Using UPET, we computed the shear modulus, elastic constant C44 and minimum optical phonon frequency of 15 crystals that contain gallium at the PET-MAD-S 1.6 level. The results are listed in the table.

```
crystal,structure,shear modulus (GPa),C44 (GPa),min. optical phonon at Γ (cm⁻¹)
Rb4NbGaF12,P-3m1,11,7.69,46.31
GaPd3Pb2,R-3m,21,10.31,-33.69
Ga2In4Sb3P3,P3m1,25,23.76,26.01
GaIn4As3N2,R3m,33,27.27,32.04
Ga3In2SbAs4,R3m,30,27.99,32.18
Ga6Sb3AsP2,P3m1,37,33.48,35.15
Ga4SbAs2P,R3m,40,35.98,47.55
Ga2CS,R3m,58,39.41,108.23
GaBSbP,P3m1,60,43.77,84.41
Zr10AlGaPb6,P-31m,59,53.74,52.38
Al3Ga3As2N4,P3m1,59,57.83,49.67
Be2GaCuS4,I-42m,48,65.16,118.21
GaBAsN,R3m,99,71.32,131.94
Hf2GaC,R-3m,95,73.16,105.78
GaPb2SbO6,P4/mmm,92,84.27,-54.93
```

With a shear modulus of 99 GPa, GaBAsN stands at the upper end of the range, while Rb4NbGaF12, at 11 GPa, marks the lower end. A higher shear modulus is, for most of the crystals, accompanied by a higher elastic constant C44. For GaBSbP and Be2GaCuS4 the trend is reversed: GaBSbP has the higher shear modulus of the two (60 GPa against 48 GPa), while its elastic constant C44 is lower (43.77 GPa against 65.16 GPa). The mean shear modulus is 29 GPa among the 3 crystals that contain indium and 57 GPa among the remaining ones. Negative values in the phonon table should be read as imaginary frequencies. Their presence shows that the structure, as given, is not dynamically stable. Whether all of these crystals can actually be made is not something these calculations can show, and some are known only on paper.